Listed below are the calculated band gap and electron affinity of 10 films with (110) faces that contain selenium. The calculations were done with LAK in VASP 6.6.1. All structures were taken from an earlier relaxation with PBEsol.

| crystal | crystal structure | film | band gap (eV) | electron affinity (eV) |
|---|---|---|---|---|
| Pb3SeS2(110) | I4/mmm | 6.0 Å | 2.0 | 2.423 |
| PbSe(110) | – | 9 Å, Pb at the surface | 1.5 | 3.395 |
| Pb3Te2Se(110) | I4/mmm | 12.7 Å | 1.4 | 3.220 |
| Pb2SeS(110) | P4mm | 18.4 Å | 1.4 | 3.134 |
| SnPbSe2(110) | – | 9 Å, Sn at the surface | 1.2 | 3.822 |
| Sn2SeS3(110) | Imm2 | 15.7 Å | 1.0 | 5.110 |
| SnSe(110) | – | 8 Å, Se at the surface | 1.0 | 3.611 |
| Hg2SeS(110) | – | 9 Å, S at the surface | 0.9 | 4.850 |
| HgSe(110) | – | 9 Å, Se at the surface | 0.9 | 4.615 |
| Hg2TeSe(110) | – | 9 Å, Te at the surface | 0.8 | 4.077 |

At the two ends of the range in band gap are Pb3SeS2(110), with 2.0 eV, and Hg2TeSe(110), with 0.8 eV. Looking down the table, one sees that the band gap mostly runs opposite to the electron affinity: crystals with a larger electron affinity usually have a smaller band gap. A comparison of Sn2SeS3(110) with Hg2TeSe(110) runs against this tendency: Sn2SeS3(110) has a larger electron affinity (5.110 eV against 4.077 eV), and yet its band gap, 1.0 eV, is larger than the 0.8 eV of Hg2TeSe(110).